This table records the density, volume per atom and bulk modulus calculated for 10 crystals that contain calcium. The unnamed code was used with PBEsol throughout.

```
crystal             density (g/cm³)  volume per atom (Å³)  bulk modulus (GPa)
SrCaTi2O6 (Fm-3m)               4.6                  11.6              188.04
Ca2Ir2O5 (Pbam)                 8.8                  11.5              179.85
SrCaAu4O8 (I-4)                 9.3                  13.3              108.38
Ca3Ag3SbP2 (P-62m)              5.6                  20.8               69.78
CaGaO (P4/nmm)                  4.3                  16.1               65.27
CaCu2 (I4/mmm)                  5.3                  17.5               62.97
Ca6GeSnO2 (P4/mmm)              3.7                  21.1               61.51
Ca2Sb (I4/mmm)                  3.7                  30.5               37.11
CaMg2 (P6_3/mmc)                1.8                  27.6               31.26
CaI2 (Pnnm)                     4.1                  39.8               18.67
```

Where the bulk modulus was higher, the density was usually higher too. The tendency did not hold for SrCaTi2O6 and SrCaAu4O8. SrCaTi2O6 had a bulk modulus of 188.04 GPa and a density of 4.6 g/cm³, while SrCaAu4O8 had 108.38 GPa and 9.3 g/cm³, so the higher bulk modulus came with the lower density.

No crystal in the table had a density above that of SrCaAu4O8, which was 9.3 g/cm³, or below that of CaMg2, which was 1.8 g/cm³. Averaged over the 5 crystals that contain oxygen, the density was 6.1 g/cm³. For the rest it was 4.1 g/cm³.